Calculated work function and net spin moment per atom across films with (001) faces

The table below collects the calculated work function and net spin moment per atom of 9 films with (001) faces, obtained with PBEsol in VASP 6.6.1. Structural relaxation preceded these calculations and was done with PBE.

```
crystal          crystal structure                     film  work function (eV)  net moment per atom (μB)
MnSi(001)                    P2_13                    9.1 Å               4.317                     0.770
Sr2VO4(001)                 I4/mmm                   12.8 Å               1.940                     0.111
Fe(001)                        bcc                    7.1 Å               3.936                     2.683
Mn2As(001)                  P4/nmm                    6.3 Å               3.874                     1.840
Fe2CuAuSb2(001)                  –   8 Å, Sb at the surface               4.228                     0.963
MnNi2Ge2(001)                 Cmcm                    5.0 Å               4.995                     0.625
Cr3AsP2(001)                     –   9 Å, As at the surface               4.892                     0.428
Ni(001)                        fcc                   15.8 Å               5.012                     0.649
NiRh2(001)                       –  12 Å, Ni at the surface               4.792                     0.331
```

Of the crystals listed, Fe(001) has the largest net spin moment per atom, 2.683 μB, and Sr2VO4(001) the smallest, 0.111 μB. Within this set, knowing the work function gives no clear indication of the net spin moment per atom.